Computed elastic constant C13 and elastic constant C12 of crystals that contain indium

13 crystals that contain indium, each with its elastic constant C13 and elastic constant C12. The numbers come from my r2SCAN+D3(BJ) calculations in VASP 6.6.1.

| crystal | structure | C13 (GPa) | C12 (GPa) |
|---|---|---|---|
| GaInTe2 | P-6m2 | 7.2 | 18 |
| AlInTe2 | P-6m2 | 8.3 | 19 |
| InTe | P6_3/mmc | 9.0 | 17 |
| In2TeSe | P6_3mc | 10.2 | 19 |
| In2TeSe | R3m | 10.6 | 19 |
| In4TeSeS2 | P3m1 | 11.5 | 24 |
| AlGaIn2Sb4 | P3m1 | 24.2 | 35 |
| GaInAs2 | P3m1 | 31.4 | 44 |
| InAs | wurtzite | 31.5 | 44 |
| In2SbAs | P-4m2 | 40.6 | 26 |
| AlGaIn2P4 | P3m1 | 41.4 | 57 |
| InN | wurtzite | 93.8 | 113 |
| InBN2 | P-4m2 | 158.6 | 79 |

InN has the highest elastic constant C12 in the table, 113 GPa. InTe has the lowest, 17 GPa. Where the elastic constant C13 is higher, the elastic constant C12 is mostly higher as well. In2SbAs and GaInAs2 go against this. In2SbAs has the higher elastic constant C13 (40.6 GPa against 31.4 GPa), yet its elastic constant C12 is lower: 26 GPa against 44 GPa.